### Calculated minimum direct gaps of crystals that contain germanium

For 10 crystals that contain germanium, we calculated the minimum direct gaps with PBE0@PBE, using GPAW 26.7.0, and collect the results in the following table. The crystal structures used here had been relaxed beforehand with PBE. Unlike the other columns, the mean atomic mass does not come from the calculations but simply from the formula.

```
crystal    structure  mean atomic mass (u)  minimum direct gap (eV)
Ge5Te3SeS         Cm                 85.70                     1.49
GeSn2N4        I-42d                 52.30                     2.04
Lu2Ge2O5       P-3m1                 63.91                     2.56
GeSnO4          Pmmm                 42.56                     2.83
MgGe2PbN4         Cm                 54.10                     3.14
Al2GeSnO6         R3                 34.13                     3.89
Ge2CO6            C2                 28.14                     6.12
GeF2            Pnma                 36.88                     6.19
Si5GeN8           Pm                 23.22                     6.35
ZrHfGe2O8        I-4                 45.25                     6.69
```

Looking down the table, one sees that the mean atomic mass mostly runs opposite to the minimum direct gap: crystals with a larger minimum direct gap usually have a lower mean atomic mass. A comparison of ZrHfGe2O8 with Al2GeSnO6 runs against this tendency: ZrHfGe2O8 has a larger minimum direct gap (6.69 eV against 3.89 eV), and yet its mean atomic mass, 45.25 u, is higher than the 34.13 u of Al2GeSnO6. At the two ends of the range in minimum direct gap are ZrHfGe2O8, with 6.69 eV, and Ge5Te3SeS, with 1.49 eV. The mean minimum direct gap is 2.92 eV for the 3 crystals that contain tin and 4.65 eV for all other entries.